Here are the calculated band gaps of 10 crystals of space group Fm-3m. Method: optB88-vdW, run in CP2K 2026.2. Before the calculations, the structures were relaxed with PBEsol. The mean atomic mass was not computed. It is taken from each formula. Not all of these crystals may be possible to make. Some are known only from calculations.

| crystal | band gap (eV) | mean atomic mass (u) |
|---|---|---|
| ScB12 | 0.000 | 13 |
| K6I3N | 0.000 | 63 |
| Tl6I3N | 0.000 | 162 |
| In6I3N | 0.000 | 108 |
| Rb2HgBiF6 | 0.000 | 69 |
| Cs2AgSbBr6 | 0.706 | 97 |
| Ba2ZnTeO6 | 0.781 | 56 |
| Ba2ZnWO6 | 3.101 | 62 |
| Cs2YAgCl6 | 3.893 | 68 |
| Cs2HfCl6 | 4.215 | 73 |

Sorted by band gap, the crystals show no clear pattern in mean atomic mass. Of the crystals, 3 contain caesium. Their mean band gap is 2.938 eV, against 0.555 eV for the others.